We calculated the volume per atom, density and formation energy of 14 crystals of two elements with MACE-MPA-0, using MACE, and collect the values below.

```
crystal               volume per atom (Å³)  density (g/cm³)  formation energy (eV/atom)
W2Mo (I4/mmm)                       15.897             16.1                       0.000
InPb (I-4m2)                        30.768              8.7                       0.096
Al2Pt (I4/mcm)                      16.221              8.5                      −0.732
TiCo2 (P6_3/mmc)                    12.490              7.3                      −0.308
GdZn3 (Pmmm)                        20.002              7.3                      −0.196
HgS (P6_3mc)                        27.143              7.1                      −0.136
CaTl (CsCl type)                    29.665              6.8                      −0.451
NbAs2 (Pa-3)                        21.799              6.2                      −0.019
SnS (rock salt)                     25.142              5.0                      −0.403
TiS (WC type)                       14.963              4.4                      −1.438
SnS2 (I4/mcm)                       22.926              4.4                      −0.197
GeO2 (P6_322)                       18.324              3.2                      −1.765
Ca2Sn (antifluorite)                35.562              3.1                      −0.609
MgO (R3m)                           12.141              2.8                      −2.756
```

- The density spans from 2.8 g/cm³ for MgO to 16.1 g/cm³ for W2Mo.
- The formation energy and the density tend to move together. Where the formation energy is higher, the density is mostly higher too.
- Compare NbAs2 and Al2Pt: the formation energy is −0.019 eV/atom for NbAs2 and −0.732 eV/atom for Al2Pt, while the density is 6.2 g/cm³ and 8.5 g/cm³. Against the tendency, the density of NbAs2 is lower.
- Among the 3 crystals that contain tin, the density averages 4.2 g/cm³. Outside this group the average is 7.1 g/cm³.